**Calculated surface energy and mean nearest-neighbour distance: films with (0001) faces**

The following 8 films with (0001) faces are listed with their surface energy and mean nearest-neighbour distance, as calculated in SIESTA 5.4.2 with PBEsol.

| crystal | crystal structure | film | surface energy (J/m²) | mean nearest-neighbour distance (Å) |
|---|---|---|---|---|
| WSn2(0001) | P6_222 | 7.5 Å | 1.2 | 2.8053 |
| In2O3(0001) | R-3c | 12.3 Å | 1.3 | 2.1082 |
| CaMg2Bi2(0001) | P-3m1 | 15.2 Å | 0.6 | 2.9653 |
| Cu(0001) | P6_3/mmc | 6.2 Å | 2.0 | 2.4938 |
| Lu2O3(0001) | P-3m1 | 11.3 Å | 1.0 | 2.2208 |
| Sb(0001) | R-3m | 11.1 Å | 0.3 | 2.9425 |
| Zr(0001) | hcp | 7.8 Å | 1.9 | 3.0855 |
| Au(0001) | P6_3/mmc | 4.8 Å | 1.3 | 2.8921 |

Sorting by surface energy gives no clear pattern in mean nearest-neighbour distance. Of the crystals listed, Cu(0001) has the highest surface energy and Sb(0001) the lowest.